For 9 crystals of the Cu3Au type that contain tin I computed shear modulus and mean nearest-neighbour distance at the r2SCAN level in VASP. The table gives the values.

| crystal | shear modulus (GPa) | mean nearest-neighbour distance (Å) |
|---|---|---|
| La3Sn | 24 | 3.5687 |
| LaSn3 | 29 | 3.3892 |
| ThSn3 | 30 | 3.3547 |
| CeSn3 | 34 | 3.3187 |
| Mg3Sn | 29 | 3.1445 |
| Ti3Sn | 49 | 2.9404 |
| Mn3Sn | 42 | 2.8679 |
| Pt3Sn | 67 | 2.8491 |
| Ni3Sn | 87 | 2.6087 |

On the whole, a higher shear modulus goes with a smaller mean nearest-neighbour distance in this table. ThSn3 and Mg3Sn are an exception. ThSn3 has the higher shear modulus (30 GPa against 29 GPa). Yet its mean nearest-neighbour distance is larger, at 3.3547 Å against 3.1445 Å.